The minimum direct gap, ionisation energy and electron affinity of films that contain selenium

The calculations cover 11 films that contain selenium. They were run with PBEsol+D3(BJ) in GPAW 26.7.0. The table collects the resulting minimum direct gap, ionisation energy and electron affinity. Structure relaxation was done separately, with PBEsol.

```
crystal           crystal structure                     film  minimum direct gap (eV)  ionisation energy (eV)  electron affinity (eV)
InAgSe2(100)                 P4/nmm                    7.9 Å                     0.35                   4.647                   4.479
Sn3TeSe3S2(110)                   –   8 Å, Te at the surface                     0.41                   5.386                   4.998
InCuSe2(110)                  I-42d                    8.2 Å                     0.66                   5.049                   4.393
SnSeS(110)                        –    8 Å, S at the surface                     0.69                   5.815                   5.141
TlAgSe2(11-20)                  R3m                    4.3 Å                     1.03                   5.536                   4.509
InSe(001)                      Pnnm                    8.3 Å                     1.28                   5.377                   4.236
ZnCd2SeS2(100)                 Imm2                    8.1 Å                     1.72                   5.926                   4.204
LiInSe2(110)                  I-42d                    6.3 Å                     1.81                   5.555                   3.749
MgCdSe2(100)                 Pmn2_1                    8.5 Å                     2.01                   6.089                   4.083
MgZn2SeS2(11-20)               P3m1                    7.8 Å                     2.49                   6.101                   3.615
Be3Te2Se(110)                     –  12 Å, Se at the surface                     2.68                   5.229                   2.545
```

Crystals with a larger electron affinity mostly have a smaller minimum direct gap. This is a tendency, not a strict rule. One exception is SnSeS(110) against InAgSe2(100). SnSeS(110) has the larger electron affinity (5.141 eV against 4.479 eV). Yet its minimum direct gap is larger: 0.69 eV against 0.35 eV. Be3Te2Se(110) has the largest minimum direct gap here, 2.68 eV. InAgSe2(100) has the smallest, 0.35 eV.